### Computed transverse speed of sound, minimum direct gap and elastic constant C44 of crystals of space group R-3m

Gathered in the table are 11 crystals of space group R-3m, together with their transverse speed of sound, minimum direct gap and elastic constant C44 as calculated with VASP 6.6.1 using PBE.

```
crystal   transverse speed of sound (km/s)  minimum direct gap (eV)  C44 (GPa)
TlSbTe2                              1.620                    0.175         24
NaYS2                                3.043                    3.105         23
LiScF4                               2.775                    5.886         32
LaOF                                 2.878                    4.259         54
CsRbBr2                              1.301                    4.206          8
TlBiTe2                              1.500                    0.460         23
LiInO2                               2.670                    2.377         27
Sc3In2N5                             4.279                    1.848         85
Sc3InN4                              4.807                    1.653        102
Sr2NF                                2.703                    1.569         24
CsNaF2                               1.692                    5.460         15
```

CsRbBr2 has the lowest transverse speed of sound in the table, 1.301 km/s, whereas that of Sc3InN4, 4.807 km/s, is the highest. Taken together, the entries show the transverse speed of sound growing with the elastic constant C44 in most cases, so that a higher elastic constant C44 mostly goes with a higher transverse speed of sound.

One departure from the trend concerns LiInO2 and NaYS2. Although the elastic constant C44 of LiInO2 is higher, at 27 GPa compared with 23 GPa, its transverse speed of sound is lower, 2.670 km/s against 3.043 km/s. The 3 crystals that contain scandium have a mean transverse speed of sound of 3.954 km/s, compared with 2.176 km/s for the remainder.